# Point defects in crystals that contain gallium: defect formation energy, maximum gap near the Fermi level and maximum shift of a host atom

The numbers below are calculated, not measured. They give defect formation energy, maximum gap near the Fermi level and maximum shift of a host atom for 12 point defects in crystals that contain gallium, from PBEsol runs in the unnamed code.

| crystal | crystal structure | defect | defect formation energy (eV) | max. gap near the Fermi level (eV) | max. shift of a host atom (Å) |
|---|---|---|---|---|---|
| Cs2LiGaF6 | P-3m1 | Li interstitial, cell of 31 atoms | 1.2 | 6.02 | 0.55 |
| Sc2AlGaO6 | R3 | Al vacancy, cell of 39 atoms | 12.6 | 4.10 | 0.29 |
| ZnGa2O4 | spinel | Ga vacancy, cell of 27 atoms | 9.2 | 2.09 | 0.19 |
| AlGaIn2O6 | P-6m2 | Li interstitial, cell of 31 atoms | 0.4 | 1.68 | 0.15 |
| Al2GaInN4 | P-42m | In-on-Al antisite, cell of 32 atoms | 3.1 | 1.66 | 0.21 |
| AlGa6InN8 | Pm | N vacancy (site 8 of 8), cell of 31 atoms | 4.0 | 1.52 | 0.12 |
| Al4Ga3P7 | R3m | Cu interstitial, cell of 43 atoms | 1.7 | 1.28 | 0.08 |
| Al2Ga4As3P3 | P1 | Ga-on-Al antisite (next to 1 As and 3 P), cell of 36 atoms | 0.3 | 1.22 | 0.01 |
| Ga2CdSe4 | I-4 | Ga-on-Cd antisite, +3% biaxial strain in the (001) plane, cell of 35 atoms | 1.0 | 1.13 | 0.10 |
| VGaC2 | Cm | C vacancy (site 8 of 10), cell of 39 atoms | -0.1 | 0.32 | 0.17 |
| GaInS3 | R3c | Ga-on-In antisite, cell of 40 atoms | 0.1 | 0.29 | 0.14 |
| Ga2InN3 | Cm | Cu interstitial, cell of 25 atoms | 4.0 | 0.25 | 0.11 |

There is a rough trend. A larger maximum shift of a host atom mostly comes with a larger maximum gap near the Fermi level. Compare the Ga-on-In antisite in GaInS3 with the Cu interstitial in Al4Ga3P7. The Ga-on-In antisite in GaInS3 has a larger maximum shift of a host atom (0.14 Å against 0.08 Å). Its maximum gap near the Fermi level, though, is smaller: 0.29 eV against 1.28 eV. The Cu interstitial in Ga2InN3 has the smallest maximum gap near the Fermi level here, 0.25 eV. At the other end is the Li interstitial in Cs2LiGaF6, with 6.02 eV.

The defects are neutral. Their energies are for atoms exchanged with the pure elements.